Crystals that contain silicon: minimum direct gaps

The minimum direct gaps given here for 11 crystals that contain silicon are computed values. They come from LDA calculations carried out with SIESTA 5.4.2. The geometries used here come from an earlier relaxation with r2SCAN. The mean atomic mass in the table comes from the formula alone. No calculation was needed for it.

| crystal | structure | mean atomic mass (u) | minimum direct gap (eV) |
|---|---|---|---|
| Li2SiO3 | Cmc2_1 | 15.0 | 5.63 |
| ZrSi2O6 | C222 | 27.0 | 5.21 |
| Si5SnC6 | R3 | 27.6 | 2.56 |
| Mg2SiSnN4 | C2 | 31.4 | 2.46 |
| Na2CdSiO4 | C222_1 | 31.3 | 2.43 |
| Si2PN3 | P2_1 | 21.5 | 2.33 |
| Si5SnC6 | C2 | 27.6 | 1.49 |
| ZrHfSiGeO8 | P-1 | 41.5 | 1.22 |
| Si7Ge9 | P3m1 | 53.1 | 0.41 |
| Si3Sn | Cmcm | 50.7 | 0.36 |
| SiGe5 | I-4m2 | 65.2 | 0.33 |

The minimum direct gap of Li2SiO3 is the largest in this set, at 5.63 eV. At the other end, SiGe5 has a minimum direct gap of 0.33 eV. In this table, the minimum direct gap mostly falls as the mean atomic mass rises. A few crystals may depart from this. The trend does not hold for Si5SnC6 (R3) and Si2PN3. Si5SnC6 (R3) has a higher mean atomic mass than Si2PN3 (27.6 u and 21.5 u). Its minimum direct gap of 2.56 eV is still larger than the 2.33 eV of Si2PN3. Mg2SiSnN4 and Si5SnC6 (C2) likewise depart from the tendency. Of the two, Mg2SiSnN4 has the higher mean atomic mass (31.4 u against 27.6 u). Its minimum direct gap (2.46 eV) is still larger than that of Si5SnC6 (C2) (1.49 eV). Splitting the table helps here. The 4 crystals that contain oxygen average 3.62 eV in minimum direct gap, and the rest average 1.42 eV.